## Band gap and effective electron mass of crystals of two elements

The workflow computed band gap and effective electron mass for 7 crystals of two elements. It used SG4 as the method and VASP as the program. The results are collected in the following table. The mean atomic mass is not a calculated result. It follows directly from the chemical formula.

```
crystal              mean atomic mass (u)  band gap (eV)  electron mass (mₑ)
Be2C (antifluorite)                  10.0          0.953                 0.3
SiO2 (I-42d)                         20.0          5.954                 0.6
Mg2C (antifluorite)                  20.2          0.587                 0.2
AlN (wurtzite)                       20.5          4.058                 0.3
AlAs (wurtzite)                      51.0          1.562                 0.3
ZnTe (zinc blende)                   96.5          1.301                 0.1
ZnTe (P6_422)                        96.5          0.523                 0.1
```

The largest band gap in the table is that of SiO2, 5.954 eV. The smallest is that of ZnTe (P6_422), 0.523 eV. Sorting by band gap gives a rough picture of the effective electron mass. Crystals with a larger band gap mostly also have a larger effective electron mass. ZnTe (zinc blende) and Mg2C are an example of an exception. Although the band gap of ZnTe (zinc blende) is larger, at 1.301 eV against 0.587 eV, its effective electron mass is smaller, at 0.1 mₑ against 0.2 mₑ.